# Computed values: volume per atom and lattice parameter c of crystals of space group P2 that contain bismuth

In this example, VASP and PBEsol were used to calculate the volume per atom and lattice parameter c for 11 crystals of space group P2 that contain bismuth, and the results are collected in the table below.

```json
[
  {"crystal": "AgAuSn6Bi2", "volume per atom (Å³)": 25.9, "c (Å)": 6.715},
  {"crystal": "Li6BiAsO8", "volume per atom (Å³)": 9.3, "c (Å)": 5.107},
  {"crystal": "K6BiSbO8", "volume per atom (Å³)": 16.7, "c (Å)": 6.561},
  {"crystal": "Ag6BiSbO8", "volume per atom (Å³)": 14.1, "c (Å)": 5.746},
  {"crystal": "AuPdSn6Bi2", "volume per atom (Å³)": 25.2, "c (Å)": 6.685},
  {"crystal": "TaNbBi2O8", "volume per atom (Å³)": 13.1, "c (Å)": 5.373},
  {"crystal": "NiAuSn6Bi2", "volume per atom (Å³)": 24.6, "c (Å)": 6.617},
  {"crystal": "Na6BiSbO8", "volume per atom (Å³)": 12.7, "c (Å)": 5.838},
  {"crystal": "TaAl2BiO8", "volume per atom (Å³)": 10.4, "c (Å)": 4.945},
  {"crystal": "AuBiTe2O8", "volume per atom (Å³)": 15.2, "c (Å)": 5.387},
  {"crystal": "Li6BiSbO8", "volume per atom (Å³)": 9.9, "c (Å)": 5.205}
]
```

Next, compare volume per atom and lattice parameter c. In this table, a larger volume per atom usually goes along with a larger lattice parameter c. Not every pair follows it. Compare AuBiTe2O8 and Na6BiSbO8: the volume per atom of AuBiTe2O8 is 15.2 Å³, that of Na6BiSbO8 is 12.7 Å³, but for the lattice parameter c we find 5.387 Å for AuBiTe2O8 and 5.838 Å for Na6BiSbO8, so the lattice parameter c of AuBiTe2O8 is smaller. Looking down the column, AgAuSn6Bi2 has the largest lattice parameter c in the table (6.715 Å), while TaAl2BiO8 has the smallest (4.945 Å). Here is another way to group the data. Taking only the 8 crystals that contain oxygen, the mean lattice parameter c is 5.520 Å. All the others give 6.672 Å.